The table lists the formation energy and maximum zone-centre phonon frequency without LO shift of 12 crystals of four elements, calculated with SevenNet-l3i5 in SevenNet. The mean atomic mass in the table follows from the formula rather than from the calculations.

```
crystal	structure	mean atomic mass (u)	formation energy (eV/atom)	max. phonon at Γ, no LO shift (cm⁻¹)
ZrHfZn2O6	Fm-3m	49.65	-1.9402	911.6
SrHf2SnO6	Amm2	65.93	-2.9352	715.1
Ca2SnPbO6	P4/mmm	50.21	-1.7505	713.5
SrIr2PbO6	P-6m2	77.53	-1.1079	693.3
NbAlPb2O6	Pmm2	63.03	-2.0820	677.9
Ni2Pt2SiGe	P3m1	101.38	-0.4411	353.8
Ti4TaAlGa4	C2/m	67.83	-0.4306	310.6
NdFeCoGe2	I-4m2	80.86	-0.5687	282.7
Cs2CuPBr6	P4/mmm	83.98	-0.9489	227.9
Ni4CuAuSn2	Amm2	91.59	-0.1182	219.7
Mn2Cu2BiAs	P4mm	86.81	0.1369	189.8
CoCuAu2Sn4	P2/m	123.91	-0.1231	181.4
```

- Crystals with a higher maximum zone-centre phonon frequency without LO shift mostly have a lower formation energy.
- The tendency does not hold for Ca2SnPbO6 and NbAlPb2O6. Although Ca2SnPbO6 has a higher maximum zone-centre phonon frequency without LO shift (713.5 cm⁻¹ against 677.9 cm⁻¹), its formation energy is higher than that of NbAlPb2O6 (−1.7505 eV/atom against −2.0820 eV/atom).
- The lowest maximum zone-centre phonon frequency without LO shift belongs to CoCuAu2Sn4 (181.4 cm⁻¹), the highest maximum zone-centre phonon frequency without LO shift to ZrHfZn2O6 (911.6 cm⁻¹).
- On average, the maximum zone-centre phonon frequency without LO shift is 742.3 cm⁻¹ for the 5 crystals that contain oxygen and 252.3 cm⁻¹ for the rest.